Calculations with PBE+D4 in CP2K 2026.2 were carried out for 8 crystals that contain lithium. The table gives the resulting volume per atom, density and band gap. Unlike the other columns, the mean atomic mass is not obtained from the calculations but from the composition.

| crystal | structure | volume per atom (Å³) | density (g/cm³) | band gap (eV) | mean atomic mass (u) |
|---|---|---|---|---|---|
| LiH | rock salt | 7.943 | 0.831 | 3.138 | 3.97 |
| Li2O | antifluorite | 8.086 | 2.045 | 5.031 | 9.96 |
| LiAlO2 | P3m1 | 10.004 | 2.736 | 2.110 | 16.48 |
| LiHgB2C2 | P-3m1 | 10.398 | 6.739 | 0.000 | 42.20 |
| Li2AlGaO4 | Pc | 10.491 | 3.454 | 4.016 | 21.82 |
| LiMg2Au | Heusler | 17.293 | 6.062 | 0.000 | 63.13 |
| LiMg2Ag3 | P-3m1 | 17.430 | 6.020 | 0.000 | 63.19 |
| NaLiAg8Cl10 | P-1 | 20.993 | 4.933 | 1.285 | 62.37 |

In most cases, a crystal with a larger volume per atom also has a higher mean atomic mass. Li2AlGaO4 and LiHgB2C2 run against this tendency. Li2AlGaO4 has the larger volume per atom of the two (10.491 Å³ against 10.398 Å³), yet its mean atomic mass is lower (21.82 u against 42.20 u). The largest volume per atom in the table belongs to NaLiAg8Cl10, at 20.993 Å³. The smallest belongs to LiH, at 7.943 Å³. Averaged over the 3 crystals that contain oxygen, the volume per atom is 9.527 Å³. For the others the average is 14.811 Å³.